Calculated lattice parameter a and formation energy for crystals of space group Pm-3m that contain carbon

For 17 crystals of space group Pm-3m that contain carbon, the table reports the lattice parameter a and formation energy, computed at the PBE level in GPAW. The mean atomic mass is determined by the formula and is therefore independent of the method used.

| crystal | mean atomic mass (u) | a (Å) | formation energy (eV/atom) |
|---|---|---|---|
| ZnCo3C | 50.8 | 3.741 | -0.023 |
| Hf3TaC4 | 95.6 | 4.605 | -0.926 |
| V4C | 43.2 | 3.976 | -0.127 |
| Ti3TlC | 72.0 | 4.256 | -0.486 |
| Ta4C3N | 96.7 | 4.463 | -0.710 |
| Sc3AlC | 34.8 | 4.506 | -0.635 |
| AlNi3C | 43.0 | 3.773 | -0.204 |
| TaMo3C4 | 64.6 | 4.395 | -0.090 |
| Ta3NbC4 | 85.5 | 4.478 | -0.645 |
| TaNb3C4 | 63.5 | 4.478 | -0.646 |
| Mn3SnC | 59.1 | 3.895 | -0.029 |
| Mn3GeC | 49.9 | 3.798 | -0.066 |
| Ti3InC | 54.1 | 4.245 | -0.588 |
| Sc3InC | 52.3 | 4.547 | -0.720 |
| ZrHf3C4 | 84.3 | 4.669 | -0.975 |
| MgNi3C | 42.5 | 3.819 | -0.159 |
| ZrTa3C4 | 85.3 | 4.526 | -0.738 |

As a tendency, the formation energy is lower for crystals whose lattice parameter a is larger. Sc3AlC and Ta4C3N run against the tendency: with a lattice parameter a of 4.506 Å against 4.463 Å, Sc3AlC has the larger lattice parameter a, whereas its formation energy, -0.635 eV/atom against -0.710 eV/atom, is higher. A further exception concerns TaMo3C4 and AlNi3C. TaMo3C4 has the larger lattice parameter a (4.395 Å against 3.773 Å), yet its formation energy is higher (-0.090 eV/atom against -0.204 eV/atom).